The table below lists the band gaps of 13 crystals of space group Cm, calculated with r2SCAN in GPAW. The crystal structures used in these calculations had previously been relaxed with PBEsol. Unlike the other columns, the mean atomic mass is obtained from the formula rather than from the calculations.

```
crystal       mean atomic mass (u)  band gap (eV)
Cd5HgTe3Se3                  115.2           0.39
GeSnTe2                      111.6           0.30
Ag2HgSiTeSe3                 101.1           0.31
Na2HgSiTeSe3                  79.9           0.96
AlGa2As3                      65.2           1.31
Al2SbAs2P                     59.4           0.16
Al2GaIn2P5                    50.8           1.78
AlGa2P3                       43.2           1.84
Al6GaInAs2P6                  42.6           1.74
Al2InN3                       35.1           2.13
AlGa2N3                       34.7           3.06
NaLiAlCoO4                    22.5           2.16
ScAl3O6                       22.2           4.23
```

A crystal with a higher mean atomic mass usually has a smaller band gap, with some exceptions. The comparison of Cd5HgTe3Se3 with Al2SbAs2P departs from the trend: the mean atomic mass is 115.2 u for Cd5HgTe3Se3 and 59.4 u for Al2SbAs2P, but the band gap is 0.39 eV and 0.16 eV, so Cd5HgTe3Se3 has the larger value. Of the crystals in the table, 9 contain aluminium. Their mean band gap is 2.05 eV, against 0.49 eV for the others.